**Crystals of the CdI2 type: volume per atom, Fermi velocity and lattice parameter c**

The table below lists the volume per atom, Fermi velocity and lattice parameter c of 9 crystals of the CdI2 type, as calculated with PBEsol in the unnamed plane-wave code.

| crystal | volume per atom (Å³) | mean Fermi velocity (×10⁵ m/s) | c (Å) |
|---|---|---|---|
| V2B | 11.1 | 3.12 | 4.537 |
| Ti2N | 12.1 | 2.08 | 4.746 |
| Pd2Rh | 14.2 | 3.01 | 6.636 |
| RuMo2 | 14.8 | 4.03 | 2.712 |
| Hf2N | 15.2 | 3.01 | 5.129 |
| Zr2N | 16.0 | 2.57 | 5.215 |
| BaSi2 | 24.4 | 5.90 | 5.200 |
| TiTe2 | 25.4 | 4.59 | 6.446 |
| AsTe2 | 27.0 | 9.92 | 5.438 |

In general, a larger volume per atom goes together with a higher Fermi velocity. An exception is Zr2N. Its volume per atom of 16.0 Å³ exceeds the 11.1 Å³ of V2B, but its Fermi velocity, 2.57 ×10⁵ m/s, is lower than that of V2B, 3.12 ×10⁵ m/s.